**Calculated mean nearest-neighbour distance and maximum atomic spin moment for films with (010) faces that contain cobalt**

The mean nearest-neighbour distance and maximum atomic spin moment given below were computed for 11 films with (010) faces that contain cobalt at the PBE level, with VASP used for all runs.

| crystal | crystal structure | film | mean nearest-neighbour distance (Å) | max. spin moment of an atom (μB) |
|---|---|---|---|---|
| FeCoB2(010) | Amm2 | 4.3 Å | 1.93 | 2.07 |
| AlCo(010) | C2/m | 3.9 Å | 2.40 | 1.29 |
| Co2Si(010) | Pnma | 5.6 Å | 2.31 | 1.19 |
| CoNi3Pd2(010) | Amm2 | 3.7 Å | 2.39 | 2.06 |
| Co3NiCu(010) | Imm2 | 7.1 Å | 2.42 | 1.86 |
| Co2Rh(010) | Immm | 5.4 Å | 2.52 | 1.94 |
| CoRhAs(010) | Pnma | 3.8 Å | 2.42 | 1.45 |
| Fe3Co(010) | Cmmm | 6.0 Å | 2.43 | 2.74 |
| FeCo(010) | Amm2 | 8.0 Å | 2.41 | 2.83 |
| CoNiB(010) | Ima2 | 5.0 Å | 1.98 | 1.28 |
| Nb2CoW2Mo(010) | – | 9 Å, Co at the surface | 2.65 | 0.90 |

When maximum atomic spin moment is compared with mean nearest-neighbour distance, no clear pattern is found for these crystals.